In the following table, 12 crystals of space group R3 that contain oxygen are compared by their band gap, volume per atom and lattice parameter c, as calculated with LDA in CP2K.

| crystal | band gap (eV) | volume per atom (Å³) | c (Å) |
|---|---|---|---|
| Ag2BiSbO6 | 0.0 | 13.56 | 14.95 |
| Ni3SO6 | 0.2 | 8.69 | 12.96 |
| ScFeBi2O6 | 0.9 | 12.65 | 13.93 |
| Ti2CdSnO6 | 1.3 | 12.07 | 15.34 |
| Na2TiMoO6 | 1.8 | 10.85 | 13.20 |
| AlGaIn2O6 | 2.1 | 10.68 | 13.63 |
| Mg5ZnO6 | 2.7 | 11.70 | 15.24 |
| AlGa2InO6 | 2.7 | 9.87 | 13.36 |
| ScAlBi2O6 | 2.8 | 11.99 | 13.70 |
| Mg2TiSnO6 | 3.3 | 10.53 | 13.84 |
| Mg2TiGeO6 | 3.3 | 9.78 | 13.64 |
| Mg2TiSiO6 | 3.5 | 9.31 | 13.46 |

Of the crystals listed, Ti2CdSnO6 has the largest lattice parameter c, at 15.34 Å, and Ni3SO6 has the smallest, at 12.96 Å. There is a general tendency for the volume per atom to be larger when the lattice parameter c is larger. Against this tendency, the volume per atom of Mg2TiGeO6 is smaller than that of Na2TiMoO6, 9.78 Å³ as opposed to 10.85 Å³, even though Mg2TiGeO6 has the larger lattice parameter c of the two (13.64 Å as opposed to 13.20 Å). Ti2CdSnO6 likewise departs from the trend. Its lattice parameter c (15.34 Å) is larger than that of Ag2BiSbO6 (14.95 Å), while its volume per atom, at 12.07 Å³, is smaller than the 13.56 Å³ of Ag2BiSbO6.

Band gaps calculated with LDA are usually smaller than measured ones. From calculations alone, it cannot be told whether all of these crystals can be made, and a number of them exist only on paper.